Calculated minimum direct gap, mean nearest-neighbour distance and effective electron mass for crystals that contain titanium

The rows hold 10 crystals that contain titanium. Their minimum direct gap, mean nearest-neighbour distance and effective electron mass are calculated values, obtained with r2SCAN in VASP. Mean atomic masses follow from the formulas. They are not results of the calculations.

\begin{tabular}{lrrrrr}
\hline
crystal & structure & mean atomic mass (u) & minimum direct gap (eV) & mean nearest-neighbour distance (Å) & electron mass (mₑ) \\
\hline
BaSrHfTiO6 & Pmmm & 54.73 & 2.899 & 2.164 & 0.7 \\
TiGe3O8 & P2/m & 32.81 & 1.838 & 1.896 & 0.6 \\
BaTiTe3 & P3m1 & 113.60 & 0.542 & 2.967 & 0.8 \\
TiCdCu2Te4 & I-42m & 99.72 & 0.655 & 2.627 & 0.8 \\
Ba2HfTiO6 & Pmm2 & 59.70 & 3.070 & 2.143 & 1.8 \\
TiSnPb2O6 & R3m & 67.70 & 3.134 & 2.079 & 1.0 \\
BaSrHfTiO6 & P4/mmm & 54.73 & 2.488 & 2.162 & 0.7 \\
Mg2HfTiO6 & Fm-3m & 37.10 & 1.922 & 2.095 & 0.3 \\
TiIrSb & half-Heusler & 120.62 & 1.955 & 2.659 & 0.7 \\
SrTiO3 & Imma & 36.70 & 2.300 & 2.098 & 0.6 \\
\hline
\end{tabular}

Sort the rows by mean atomic mass, and the mean nearest-neighbour distance mostly rises along with it. Exceptions exist. Take TiSnPb2O6: its mean atomic mass, 67.70 u, is higher than that of BaSrHfTiO6 (Pmmm), 54.73 u. Yet its mean nearest-neighbour distance, 2.079 Å, is smaller than that of BaSrHfTiO6 (Pmmm), 2.164 Å. No crystal in the table exceeds BaTiTe3 in mean nearest-neighbour distance, at 2.967 Å. None falls below TiGe3O8, at 1.896 Å.